# Density and mean nearest-neighbour distance for crystals that contain mercury: calculated values

For 11 crystals that contain mercury, we calculated density and mean nearest-neighbour distance with PET-OMat-S as implemented in UPET, and the results are collected below. The formula alone gives the mean atomic mass, so that column does not depend on the calculations.

```
crystal            mean atomic mass (u)  density (g/cm³)  mean nearest-neighbour distance (Å)
La2ZnHg (Heusler)                 135.9            7.941                                 3.33
NaHg2 (P6/mmm)                    141.4            8.974                                 3.12
MgHgTe2 (P-4m2)                   120.0            5.594                                 2.84
Cd3Hg2Se5 (I-4m2)                 113.3            6.215                                 2.69
Cd2Hg2SeS3 (P3m1)                 100.1            6.046                                 2.59
Cd3Hg3SeS5 (Cm)                    98.2            5.998                                 2.59
Cd4HgS5 (I-4m2)                    81.1            5.116                                 2.57
ZnHgSeS (R3m)                      94.3            6.207                                 2.45
Zn3HgSe2S2 (Pmm2)                  77.3            5.485                                 2.43
Zn4HgS5 (R3m)                      62.2            4.823                                 2.37
CdHgC2S6 (R-3)                     52.9            4.113                                 1.92
```

The density runs from 4.113 g/cm³ for CdHgC2S6 up to 8.974 g/cm³ for NaHg2. The density and the mean atomic mass move in the same direction for most of these crystals, with a higher density generally meaning a higher mean atomic mass. Look at ZnHgSeS and MgHgTe2 to see that the rule is not strict: ZnHgSeS has a higher density (6.207 g/cm³ against 5.594 g/cm³), but a lower mean atomic mass (94.3 u against 120.0 u). MgHgTe2 is less dense than ZnHgSeS even though its atoms are heavier. The reason is that they take up more room, 35.63 Å³ per atom against 25.22 Å³. A mean density of 5.398 g/cm³ holds for the 7 crystals that contain sulfur, while the rest average 7.181 g/cm³.